All values in this table were calculated with PBE, using VASP. It covers the maximum zone-centre phonon frequency without LO shift and lattice parameter a of 8 crystals with the rock-salt structure.

```
crystal  max. phonon at Γ, no LO shift (cm⁻¹)  a (Å)
CsBr                                    64.06   7.39
InAs                                   107.40   5.75
KCl                                    126.36   6.38
LiCl                                   171.53   5.14
LuS                                    274.84   5.38
TiGe                                   288.36   5.19
NdO                                    311.43   5.03
AlN                                    441.31   4.07
```

In most cases, the crystals with the higher maximum zone-centre phonon frequency without LO shift showed the smaller lattice parameter a. Against the tendency, KCl shows a higher maximum zone-centre phonon frequency without LO shift than InAs (126.36 cm⁻¹ vs. 107.40 cm⁻¹), while its lattice parameter a is larger (6.38 Å vs. 5.75 Å).